Computed formation energy, elastic constant C33 and shear modulus of crystals of space group P-3m1 that contain sulfur

For 12 crystals of space group P-3m1 that contain sulfur, PET-OMat-S+D3(BJ) calculations in UPET yield the formation energy, elastic constant C33 and shear modulus shown in the table.

| crystal | formation energy (eV/atom) | C33 (GPa) | shear modulus (GPa) |
|---|---|---|---|
| CaMg2S3 | -1.826 | 141.87 | 50 |
| Hf5Se2S8 | -1.632 | 48.62 | 28 |
| Sc2SeS2 | -1.525 | 71.42 | 9 |
| Hf2Se3S | -1.430 | 46.99 | 27 |
| ZrPt3S8 | -0.686 | 33.91 | 25 |
| GaInS2 | -0.630 | 43.21 | 19 |
| Si2SeS3 | -0.617 | 23.88 | 22 |
| In2SeS | -0.541 | 39.60 | 16 |
| PtSn2S6 | -0.516 | 29.23 | 26 |
| Pt2SnS6 | -0.497 | 34.33 | 34 |
| GeSn3Se6S2 | -0.351 | 17.27 | 14 |
| Bi3Te2S | -0.222 | 46.15 | 16 |

Bi3Te2S has the highest formation energy in the table, at -0.222 eV/atom, and CaMg2S3 the lowest, at -1.826 eV/atom. Crystals with a higher elastic constant C33 mostly have a lower formation energy. One exception is Bi3Te2S compared with Si2SeS3. Its elastic constant C33 is higher (46.15 GPa against 23.88 GPa), while its formation energy is higher (-0.222 eV/atom against -0.617 eV/atom). Hf2Se3S and Bi3Te2S agree closely in elastic constant C33 at 46.99 GPa and 46.15 GPa, but their formation energies of -1.430 eV/atom and -0.222 eV/atom are clearly apart. The 3 crystals that contain tin have a mean formation energy of -0.455 eV/atom, the others -1.012 eV/atom.